### Table of change in volume per atom, maximum atomic spin moment, distance to the site's neighbours and density of states near the Fermi level for point defects in crystals that contain cobalt

This entry collects change in volume per atom, maximum atomic spin moment, distance to the site's neighbours and density of states near the Fermi level of 9 point defects in crystals that contain cobalt, each obtained with PBE in Quantum ESPRESSO.

```json
[
  {"crystal": "VCo2Sn", "crystal structure": "Heusler", "defect": "Mn-doped, cell of 32 atoms", "change in volume (%)": -0.1, "max. spin moment of an atom (μB)": 3.47, "mean distance to neighbours (Å)": 2.633, "DOS within 0.4 eV of the Fermi level (states/eV per atom)": 0.812},
  {"crystal": "FeCoSi", "crystal structure": "P-3m1", "defect": "25% Ga, −1.2% biaxial strain in the (0001) plane", "change in volume (%)": 1.0, "max. spin moment of an atom (μB)": 2.79, "mean distance to neighbours (Å)": 2.602, "DOS within 0.4 eV of the Fermi level (states/eV per atom)": 0.604},
  {"crystal": "CoNiPd2", "crystal structure": "P4/mmm", "defect": "25% Cu", "change in volume (%)": 0.3, "max. spin moment of an atom (μB)": 2.12, "mean distance to neighbours (Å)": 2.683, "DOS within 0.4 eV of the Fermi level (states/eV per atom)": 1.292},
  {"crystal": "VFeCoGe", "crystal structure": "F-43m", "defect": "Cr-doped, cell of 32 atoms", "change in volume (%)": -0.3, "max. spin moment of an atom (μB)": 1.99, "mean distance to neighbours (Å)": 2.507, "DOS within 0.4 eV of the Fermi level (states/eV per atom)": 0.716},
  {"crystal": "Al2CoRu", "crystal structure": "Heusler", "defect": "Mo-doped, cell of 32 atoms", "change in volume (%)": 1.1, "max. spin moment of an atom (μB)": 0.94, "mean distance to neighbours (Å)": 2.629, "DOS within 0.4 eV of the Fermi level (states/eV per atom)": 0.505},
  {"crystal": "CoNi2S4", "crystal structure": "I4_1/amd", "defect": "Bi-doped, cell of 28 atoms", "change in volume (%)": 8.7, "max. spin moment of an atom (μB)": 0.61, "mean distance to neighbours (Å)": 2.595, "DOS within 0.4 eV of the Fermi level (states/eV per atom)": 0.627},
  {"crystal": "CaCo2As2", "crystal structure": "I4/mmm", "defect": "25% Ge", "change in volume (%)": -0.5, "max. spin moment of an atom (μB)": 0.56, "mean distance to neighbours (Å)": 2.342, "DOS within 0.4 eV of the Fermi level (states/eV per atom)": 0.681},
  {"crystal": "TiAl6Co7", "crystal structure": "P4/mmm", "defect": "8.33% Ge", "change in volume (%)": 0.3, "max. spin moment of an atom (μB)": 0.39, "mean distance to neighbours (Å)": 2.470, "DOS within 0.4 eV of the Fermi level (states/eV per atom)": 0.560},
  {"crystal": "CaCo4O8", "crystal structure": "R-3m", "defect": "P-doped, cell of 26 atoms", "change in volume (%)": 0.3, "max. spin moment of an atom (μB)": 0.37, "mean distance to neighbours (Å)": 2.229, "DOS within 0.4 eV of the Fermi level (states/eV per atom)": 0.586}
]
```

- In general, the maximum atomic spin moment is larger where the distance to the site's neighbours is larger.
- Compare CoNiPd2 with 25% Cu with Mn-doped VCo2Sn: the distance to the site's neighbours is 2.683 Å against 2.633 Å, while the maximum atomic spin moment is 2.12 μB against 3.47 μB, so the maximum atomic spin moment of CoNiPd2 with 25% Cu is smaller despite its larger distance to the site's neighbours.
- Similar distances to the site's neighbours (2.633 Å for Mn-doped VCo2Sn, 2.629 Å for Mo-doped Al2CoRu) come here with clearly different maximum atomic spin moments, 3.47 μB and 0.94 μB.
- The maximum atomic spin moment of Mn-doped VCo2Sn, 3.47 μB, is the largest maximum atomic spin moment listed, while that of P-doped CaCo4O8, 0.37 μB, is the smallest maximum atomic spin moment.